The table lists the mean nearest-neighbour distance, density and Fermi velocity of 18 crystals of two elements. All values were calculated with WC in SIESTA 5.4.2.

| crystal | structure | mean nearest-neighbour distance (Å) | density (g/cm³) | mean Fermi velocity (×10⁵ m/s) |
|---|---|---|---|---|
| YTl | CsCl type | 3.244 | 9.3 | 3.83 |
| InAg3 | Cu3Au type | 2.952 | 10.0 | 12.22 |
| Li3Ti | Cu3Au type | 2.916 | 1.6 | 1.25 |
| GaSn | NiAs type | 2.911 | 6.5 | 11.13 |
| AlSn | NiAs type | 2.844 | 5.1 | 10.70 |
| AuBr | rock salt | 2.841 | 10.0 | 4.53 |
| LiAu3 | Cu3Au type | 2.829 | 15.5 | 8.55 |
| AuPt3 | Cu3Au type | 2.809 | 20.7 | 4.09 |
| NbW3 | Cmmm | 2.734 | 16.5 | 7.42 |
| NbRe3 | Cmmm | 2.687 | 17.6 | 5.19 |
| TiRu | CsCl type | 2.647 | 8.7 | 7.27 |
| Ga2Pt | antifluorite | 2.582 | 10.5 | 10.14 |
| FeRh | CsCl type | 2.579 | 10.0 | 3.10 |
| Mn3Ge | Cu3Au type | 2.554 | 8.4 | 1.86 |
| TiSi | I-4m2 | 2.499 | 4.0 | 3.93 |
| MoP | NiAs type | 2.452 | 7.4 | 5.86 |
| ZrC | rock salt | 2.341 | 6.7 | 5.65 |
| ReO3 | ReO3 type | 1.881 | 7.3 | 8.76 |

Knowing the Fermi velocity of a crystal here says little about its mean nearest-neighbour distance. At one end of the Fermi velocity column stands InAg3 with 12.22 ×10⁵ m/s. At the other end stands Li3Ti with 1.25 ×10⁵ m/s.